The maximum shift of a host atom and defect formation energy given here for 10 phosphorus interstitials in crystals that contain phosphorus came from PBEsol calculations run in VASP.

```
crystal	crystal structure	defect	max. shift of a host atom (Å)	defect formation energy (eV)
Ga2AsP	R3m	P interstitial, cell of 33 atoms	0.9	3.5
MoP	NiAs type	P interstitial, +1% biaxial strain in the (0001) plane, cell of 37 atoms	0.9	3.4
Al5GaP6	Pm	P interstitial, cell of 25 atoms	0.8	3.3
Al2In3AsP4	Cm	P interstitial, cell of 31 atoms	0.8	3.1
Al3AsP2	P3m1	P interstitial, −1.2% biaxial strain in the (0001) plane, cell of 25 atoms	0.8	3.2
CaCuP	P6_3/mmc	P interstitial, cell of 25 atoms	1.1	1.6
GaP	zinc blende	P interstitial, cell of 33 atoms	0.7	4.7
Ga4As3P	Amm2	P interstitial, cell of 33 atoms	0.9	3.0
Al2Ga2Sb3P	Amm2	P interstitial, cell of 33 atoms	1.5	1.5
Al2GaAs2P	P3m1	P interstitial, cell of 25 atoms	1.1	2.9
```

Where the defect formation energy was higher, the maximum shift of a host atom was mostly smaller. An example that did not follow was the P interstitial in Ga2AsP against the P interstitial in Al2In3AsP4. The defect formation energy was 3.5 eV for the P interstitial in Ga2AsP and 3.1 eV for the P interstitial in Al2In3AsP4, yet the maximum shift of a host atom of the P interstitial in Ga2AsP (0.9 Å) was larger than that of the P interstitial in Al2In3AsP4 (0.8 Å). The defect formation energy ranged from 1.5 eV for the P interstitial in Al2Ga2Sb3P to 4.7 eV for the P interstitial in GaP. The energies listed are for neutral defects, taking the pure elements as the source and sink of exchanged atoms.